This log entry collects the band gap and electron affinity of 12 films that contain germanium, calculated at the HSE06@PBE level in GPAW 26.7.0. The geometries used here come from an earlier relaxation with PBEsol.

```
crystal,crystal structure,film,band gap (eV),electron affinity (eV)
Si3Ge(010),Imm2,"19.2 Å, H-capped",1.1,3.605
GeS(11-20),R3m,7.5 Å,1.4,3.767
Ge3Sn2Te3S2(010),Cm,4.1 Å,1.4,3.563
SiGe2Sn(110),I-42d,"10.3 Å, H-capped",1.5,3.269
Si3Ge2Sn(010),Imm2,"6.0 Å, H-capped",1.7,3.125
Si2Ge(11-20),P-3m1,"7.8 Å, H-capped",1.8,3.206
Si2Ge3Sn(100),I-4m2,"4.0 Å, H-capped",2.1,2.899
Si4GeSn(010),Imm2,"4.0 Å, H-capped",2.3,2.869
GeS2(110),I-42d,13.8 Å,3.1,4.299
GeTe2O6(010),P2_1/c,6.9 Å,3.7,3.681
MgGeO3(001),C2/c,10.2 Å,4.4,3.277
Si3GeO8(010),Immm,9.0 Å,5.0,4.125
```

At the top of the range sits Si3GeO8(010), with a band gap of 5.0 eV. Si3Ge(010) is at the bottom with 1.1 eV. No clear relation between electron affinity and band gap shows up in this table.